## Crystals of space group P-6m2: formation energy, mean nearest-neighbour distance and density

The following table gathers 9 crystals of space group P-6m2, together with their formation energy, mean nearest-neighbour distance and density as calculated at the PET-OMAD-S level in UPET. Keep in mind that the mean atomic mass needs no calculation at all: the formula alone determines it.

```
crystal      formation energy (eV/atom)  mean nearest-neighbour distance (Å)  mean atomic mass (u)  density (g/cm³)
In2Bi3Sb                          0.102                                 3.12                163.06            8.834
InCuAu2                           0.036                                 2.73                143.08           13.949
In2SbAs3                          0.041                                 2.85                 96.03            6.808
Ba2Hf2P3Cl3                      -1.406                                 2.72                 83.09            5.828
HfRuN2                           -0.339                                 2.19                 76.89           12.073
Zr2Ti3Nb                          0.096                                 2.77                 69.83            6.290
Na3Li3Sb2                        -0.480                                 2.92                 41.66            2.837
LiMg4As3                         -0.383                                 2.65                 41.12            3.214
CaMg14W                           0.171                                 3.00                 35.26            2.659
```

The density is highest for InCuAu2, at 13.949 g/cm³, and lowest for CaMg14W, at 2.659 g/cm³. As a rule, though not without exceptions, the crystals whose density is higher are also those whose mean atomic mass is higher.

Contrary to this tendency, HfRuN2 has a higher density than In2SbAs3 (12.073 g/cm³ against 6.808 g/cm³), while its mean atomic mass is lower (76.89 u against 96.03 u). The lower density of In2SbAs3 comes from how much room its atoms occupy, not from their mass: they are in fact heavier than those of HfRuN2, but the volume per atom of 23.42 Å³ exceeds the 10.58 Å³ of HfRuN2 by enough to reverse the order. For the 3 crystals in the table that contain indium, the density averages 9.864 g/cm³. The other crystals have a mean density of 5.484 g/cm³.